For 14 crystals that contain nitrogen, the table shows density and volume per atom. These are results of PBE calculations run in VASP 6.6.1. Mean atomic mass is taken from the formula rather than calculated.

```
crystal,structure,mean atomic mass (u),density (g/cm³),volume per atom (Å³)
Ho3N,ReO3 type,127.2,7.71,27.4
Tm2N,C2/m,117.3,10.32,18.9
La3N2,Pm-3m,88.9,6.37,23.2
RbPd4N3,Amm2,69.1,6.27,18.3
Ge3N,Cu3Au type,58.0,6.14,15.7
Ca3WN4,Pm-3m,45.0,5.88,12.7
CaZr2N3,P6/mmm,44.1,5.10,14.3
Y2Be2N,Immm,42.0,4.52,15.4
Sc2InN3,P-3m1,41.1,5.68,12.0
TaAl3N4,Pm-3m,39.7,7.04,9.4
LiZrN,P4/mmm,37.4,4.53,13.7
ZrAl2N3,P6_3mc,31.2,4.21,12.3
ZrAl3B3N,P1,27.3,3.74,12.1
BeB2N,Cmmm,11.2,2.48,7.5
```

The lowest density is that of BeB2N, 2.48 g/cm³. The highest is that of Tm2N, 10.32 g/cm³. The mean atomic mass and the density broadly rise together in this table. Not every pair follows the tendency. Ca3WN4 has a higher mean atomic mass than TaAl3N4 (45.0 u and 39.7 u), but its density is lower (5.88 g/cm³ and 7.04 g/cm³). Volume per atom explains it. For Ca3WN4 it is 12.7 Å³, for TaAl3N4 only 9.4 Å³. Since density is mean atomic mass divided by this volume, Ca3WN4 ends up less dense even with its heavier atoms. The 4 crystals that contain zirconium have a mean density of 4.39 g/cm³. The others average 6.24 g/cm³.